## Computed minimum direct gaps for a set of crystals that contain tin

Listed below are the minimum direct gaps of 8 crystals that contain tin, as calculated using PBE0 and the VASP 6.6.1 code. The crystal structures had previously been relaxed with LDA. The mean atomic mass listed in the table follows from the composition and requires no calculation.

```
crystal	structure	mean atomic mass (u)	minimum direct gap (eV)
Si14GeSn	P-42m	36.5	1.54
Si2GeSn	Pmm2	61.9	1.55
BaSnO3	cubic perovskite	60.8	3.93
Si14SnC	P-42m	32.7	1.38
Hf2SiSnO8	I-4m2	52.6	6.22
TiMn2SnO6	R3	37.2	3.07
SnO2	rutile	50.2	3.74
SnPbO3	P4mm	74.8	4.87
```

The mean atomic mass tends to be higher where the minimum direct gap is larger, although the trend is not strict. Not all crystals follow this pattern. The minimum direct gap is larger for Hf2SiSnO8 (6.22 eV) than for Si2GeSn (1.55 eV), whereas the mean atomic mass of Hf2SiSnO8 (52.6 u) is lower than that of Si2GeSn (61.9 u). The mean minimum direct gap is 4.37 eV for the 5 crystals that contain oxygen and 1.49 eV for the rest of the set. Among the crystals considered, Hf2SiSnO8 has the largest minimum direct gap (6.22 eV) and Si14SnC the smallest (1.38 eV). A similar minimum direct gap does not imply a similar mean atomic mass, as Si14GeSn (1.54 eV, 36.5 u) and Si2GeSn (1.55 eV, 61.9 u) show.